## Computed volume per atom, minimum optical phonon frequency, lattice parameter c and maximum zone-centre phonon frequency without LO shift across crystals of the CdI2 type

Using SIESTA with vdW-DF-cx, we computed the volume per atom, minimum optical phonon frequency, lattice parameter c and maximum zone-centre phonon frequency without LO shift for a set of 8 crystals of the CdI2 type, listed in the table that follows.

```
crystal	volume per atom (Å³)	min. optical phonon at Γ (cm⁻¹)	c (Å)	max. phonon at Γ, no LO shift (cm⁻¹)
SnS2	22.70	199	5.72	328
VS2	16.56	245	5.72	438
SnTe2	31.51	108	5.70	146
PtTe2	25.19	100	5.27	167
PtSe2	20.81	169	5.11	221
NiSe2	18.23	130	4.94	274
PtS2	17.51	290	4.75	339
CoN2	8.31	-242	3.87	547
```

The largest volume per atom belongs to SnTe2 and the smallest volume per atom to CoN2, with 31.51 Å³ and 8.31 Å³ respectively. The maximum zone-centre phonon frequency without LO shift and the volume per atom pull in opposite directions. A higher maximum zone-centre phonon frequency without LO shift usually means a smaller volume per atom. An exception to this trend shows up with SnS2 and PtSe2. Although SnS2 has the higher maximum zone-centre phonon frequency without LO shift of the two (328 cm⁻¹ against 221 cm⁻¹), its volume per atom is larger, at 22.70 Å³ against 20.81 Å³. In the series PtS2 17.51 Å³, PtSe2 20.81 Å³, PtTe2 25.19 Å³, only one element changes, moving down its group, and the volume per atom rises at every step.

Negative values in this table of phonon frequencies are imaginary frequencies, listed with a minus sign by convention. Where they appear, the structure is not stable as given.